The bulk modulus and Young's modulus in this table were calculated for 10 crystals that contain phosphorus with MACE-MPA-0. The calculations were run in MACE.

| crystal | bulk modulus (GPa) | Young's modulus (GPa) |
|---|---|---|
| Hg3P2 (Pn-3m) | 49 | 34.3 |
| Bi3SbPClO4 (Cm) | 32 | 41.6 |
| Ga2In2SbAs2P (Pmm2) | 54 | 66.1 |
| ScP (P6_3/mmc) | 88 | 72.5 |
| EuZn2AsP (P3m1) | 62 | 82.9 |
| AlGa3P2N2 (Pm) | 85 | 113.5 |
| Mn3Co3SbAsP (P-6) | 133 | 144.9 |
| YAl3PN3 (Cm) | 134 | 158.9 |
| KSrNbPO6 (F-43m) | 171 | 231.3 |
| Ir2P (antifluorite) | 284 | 311.4 |

The Young's modulus ranges from 34.3 GPa for Hg3P2 to 311.4 GPa for Ir2P. The Young's modulus and the bulk modulus tend to rise together: a higher Young's modulus usually comes with a higher bulk modulus. For Bi3SbPClO4 (Young's modulus 41.6 GPa, bulk modulus 32 GPa) and Hg3P2 (Young's modulus 34.3 GPa, bulk modulus 49 GPa), the tendency fails: the higher Young's modulus belongs to Bi3SbPClO4, yet its bulk modulus is lower.

These results do not establish that every crystal listed can be made. Some of them are known only from calculations.